## Electron affinity and ionisation energy of films with (101) faces that contain oxygen, calculated values

Using Quantum ESPRESSO at the PBEsol level, I obtained the electron affinity and ionisation energy of 12 films with (101) faces that contain oxygen, as listed below.

```
crystal          crystal structure                   film  electron affinity (eV)  ionisation energy (eV)
BeO(101)                  P4_2/mnm                 11.6 Å                     1.7                     7.2
CaWO4(101)                  I4_1/a                 14.2 Å                     2.1                     6.2
Sr3Al2O6(101)               I4/mmm                 11.0 Å                     2.2                     4.5
ZrSiO4(101)                 I4_1/a                 12.9 Å                     2.3                     5.9
HfO2(101)                 P4_2/nmc                  8.8 Å                     2.5                     6.8
ZrGeO4(101)                 I4_1/a                  8.8 Å                     2.8                     6.2
ZrO2(101)                 P4_2/nmc                 11.8 Å                     3.2                     6.8
Bi2SeO2(101)                I4/mmm                  3.7 Å                     3.5                     5.1
Ba3In2O6(101)               I4/mmm                 12.3 Å                     3.5                     4.6
Sc2BiSBrO3(101)                  –  7 Å, S at the surface                     3.6                     6.5
Ge3S2O4(101)                     –  7 Å, S at the surface                     5.2                     6.3
SnO2(101)                   rutile                  5.3 Å                     6.4                     7.4
```

No clear tendency links the electron affinity to the ionisation energy among these crystals. For CaWO4(101) the ionisation energy is 6.2 eV, for Ge3S2O4(101) it is 6.3 eV, nearly the same value. The electron affinity, in contrast, is 2.1 eV for CaWO4(101) and 5.2 eV for Ge3S2O4(101). In this table SnO2(101) has the highest ionisation energy, 7.4 eV, and Sr3Al2O6(101) the lowest, 4.5 eV.